Using GFN1-xTB in tblite, the volume per atom and density were calculated for 9 crystals of space group R3m, and the results are tabulated below. Mean atomic masses are given for reference and follow from the formulae.

| crystal | volume per atom (Å³) | mean atomic mass (u) | density (g/cm³) |
|---|---|---|---|
| Al7As3P4 | 21.453 | 38 | 3.0 |
| Al3GaAs2P2 | 21.806 | 45 | 3.5 |
| Si6PbC | 20.656 | 48 | 3.9 |
| Al2In2AsP3 | 24.029 | 56 | 3.9 |
| Ga7As3P4 | 23.066 | 60 | 4.3 |
| Al3Ga4As6P | 22.790 | 60 | 4.4 |
| Al5Ga3B2As10 | 20.995 | 56 | 4.4 |
| In7As3P4 | 27.148 | 82 | 5.0 |
| Ga4InAs4N | 21.561 | 71 | 5.4 |

Where the mean atomic mass is higher, the density is mostly higher too. Compare Ga7As3P4 with Al5Ga3B2As10: the mean atomic mass is 60 u against 56 u, so higher for Ga7As3P4, while the density of Ga7As3P4 is lower, 4.3 g/cm³ against 4.4 g/cm³.